## Table of crystals of two elements with net spin moment per atom and degree of spin polarisation near the Fermi level

This table covers 11 crystals of two elements. It shows the net spin moment per atom and degree of spin polarisation near the Fermi level of each. The values were computed with PBEsol, using GPAW.

\begin{tabular}{lrrr}
\hline
crystal & structure & net moment per atom (μB) & degree of spin polarisation (\%) \\
\hline
CrNi & CsCl type & 1.28 & 19 \\
VO2 & P4\_2/mnm & 0.33 & 89 \\
NbCo2 & CdI2 type & 0.89 & 49 \\
CoRh & Amm2 & 0.96 & 11 \\
VFe2 & CdI2 type & 0.56 & 12 \\
MnPd & R-3m & 2.05 & 48 \\
CeGa2 & P6/mmm & 0.14 & 64 \\
FePd3 & Cu3Au type & 1.08 & 45 \\
FeO & rock salt & 2.00 & 100 \\
TiCo & P4/nmm & 0.51 & 18 \\
MnPd & WC type & 2.08 & 40 \\
\hline
\end{tabular}

The degree of spin polarisation near the Fermi level ranges from 11 % to 100 %. The low end is CoRh. The high end is FeO. The net spin moment per atom and the degree of spin polarisation near the Fermi level seem unrelated in this set.